The formation energy, density, volume per atom and lattice parameter c of crystals of space group P-3m1 that contain iodine

This table gives the formation energy, density, volume per atom and lattice parameter c for 6 crystals of space group P-3m1 that contain iodine. The values come from calculations with PET-OMAD-S, done in UPET 0.3.1.

| crystal | formation energy (eV/atom) | density (g/cm³) | volume per atom (Å³) | c (Å) |
|---|---|---|---|---|
| La3C2I | -0.409 | 6.5 | 24.325 | 10.88 |
| CsRb2I3 | -1.610 | 4.4 | 42.812 | 7.65 |
| Y3Si2I | -0.906 | 4.7 | 26.314 | 10.54 |
| Y3C2I | -0.740 | 5.8 | 20.067 | 10.18 |
| Sc3C2I | -0.788 | 4.8 | 16.404 | 9.47 |
| Cs2RbI3 | -1.637 | 4.6 | 44.223 | 7.73 |

Most crystals with a higher density also have a larger lattice parameter c. The rule is not strict. Compare Y3C2I with Y3Si2I. The density is higher for Y3C2I (5.8 g/cm³) than for Y3Si2I (4.7 g/cm³). Still, the lattice parameter c of Y3C2I is smaller, at 10.18 Å against 10.54 Å. The lattice parameter c averages 10.18 Å over the 3 crystals that contain carbon. Over the rest it averages 8.64 Å.